Below are distance to the site's neighbours, change in volume per atom and density of states near the Fermi level for 15 point defects in crystals that contain nitrogen. Every value comes from LDA calculations done in VASP.

```
crystal     crystal structure                      defect  mean distance to neighbours (Å)  change in volume (%)  DOS within 0.4 eV of the Fermi level (states/eV per atom)
Ti4CN3                   Pmmm                    16.7% Cl                            2.366                 7.632                                                       0.42
ZrHfN2                  P-6m2   P-doped, cell of 36 atoms                            2.397                 2.872                                                       0.25
ZrHf3N4                  Imm2                    8.33% Pb                            2.437                 2.679                                                       0.25
Al5GaPN5                 P3m1  Cd-doped, cell of 36 atoms                            2.194                 2.217                                                       0.03
TiN                 rock salt  Zr-doped, cell of 32 atoms                            2.160                 1.962                                                       0.38
Hf4C3N                  Pm-3m   B-doped, cell of 32 atoms                            2.307                 0.627                                                       0.19
HfWN                     P31m                     16.7% C                            2.156                 0.521                                                       0.30
Cr2Mo2CN3                P3m1                       25% W                            2.134                 0.382                                                       0.51
WMo3N4                  P-3m1  Ta-doped, cell of 32 atoms                            2.201                 0.364                                                       0.37
TiMoN2                  P-6m2   C-doped, cell of 36 atoms                            2.139                 0.348                                                       0.36
Al5BP2N4                 P3m1   S-doped, cell of 48 atoms                            1.998                −0.146                                                       0.16
GaIn5As3N3               P31m                    6.67% Ge                            2.467                −0.267                                                       0.21
In3As2N                  P3m1                    12.5% Ge                            2.548                −0.387                                                       0.18
MoN                  P6_3/mmc   V-doped, cell of 32 atoms                            2.138                −0.813                                                       0.42
In4Sb3N                  Amm2                    8.33% Si                            2.562                −1.772                                                       0.33
```

Plotted against each other, density of states near the Fermi level and change in volume per atom scatter without a clear trend in this set. The 3 crystals that contain titanium have a mean change in volume per atom of 3.314 %, against 0.523 % for the rest.